**A table of crystals of four elements with their formation energy and maximum atomic spin moment**

We consider 17 crystals of four elements. Their formation energy and maximum atomic spin moment, given in the table, are results of PBE+U calculations carried out in VASP 6.6.1. The mean atomic mass in the table is not a result of the calculations. It follows directly from the chemical formula.

| crystal | structure | mean atomic mass (u) | formation energy (eV/atom) | max. spin moment of an atom (μB) |
|---|---|---|---|---|
| MnAu2SiO4 | Pc | 68 | -1.683 | 4.6 |
| CsNiPtF6 | Imma | 56 | -2.182 | 1.8 |
| K2Ta4Mn2O13 | C2/m | 53 | -2.992 | 4.6 |
| Sr3V2IrO9 | C2/c | 47 | -2.613 | 1.0 |
| Ca2VAg3O6 | Fddd | 46 | -1.868 | 0.0 |
| Sr2Mn2CuO5 | C2/m | 43 | -2.232 | 4.5 |
| Ca2CoReO6 | P2_1/c | 42 | -2.516 | 2.7 |
| V2TlMo4O17 | P-3m1 | 40 | -2.035 | 0.5 |
| CsRbCr2F8 | Pmmn | 40 | -3.104 | 2.9 |
| CaLaV3O7 | P2_1 | 37 | -2.860 | 1.9 |
| Na2Zn2Ni4O7 | P4_2nm | 35 | -1.309 | 1.8 |
| SrZrV2O8 | C2/m | 34 | -3.015 | 0.0 |
| KNiAs3O9 | P-6c2 | 33 | -1.702 | 1.8 |
| V2MnCu6F18 | P-3m1 | 33 | -2.252 | 4.7 |
| Rb2V4MnO13 | I4mm | 32 | -2.232 | 2.7 |
| LiV3Zn2O8 | C2/m | 30 | -2.321 | 1.8 |
| NaMn3Cr4O12 | Im-3 | 29 | -2.108 | 3.9 |

In this table, the maximum atomic spin moment and the formation energy show no clear relation to each other. If we separate the 6 crystals that contain manganese from the rest, we find a mean maximum atomic spin moment of 4.2 μB for them and of 1.5 μB for the others.